**Crystals with the wurtzite structure: mean nearest-neighbour distance and lattice parameter c**

We ran PBEsol+D3(BJ) calculations in GPAW for 9 crystals with the wurtzite structure, and the table gives their mean nearest-neighbour distance and lattice parameter c.

| crystal | mean nearest-neighbour distance (Å) | c (Å) |
|---|---|---|
| InSb | 2.78 | 7.465 |
| AlSb | 2.63 | 7.071 |
| GaSb | 2.61 | 7.020 |
| InAs | 2.60 | 6.978 |
| CdSe | 2.60 | 6.947 |
| InP | 2.52 | 6.744 |
| AlAs | 2.44 | 6.533 |
| ZnSe | 2.41 | 6.469 |
| BP | 1.94 | 5.243 |

The mean nearest-neighbour distance ranges from 1.94 Å for BP up to 2.78 Å for InSb. In most pairs, the crystal with the larger lattice parameter c also has the larger mean nearest-neighbour distance. Replacing one element by its heavier group neighbours, as in InP 2.52 Å, InAs 2.60 Å, InSb 2.78 Å, increases the mean nearest-neighbour distance each time.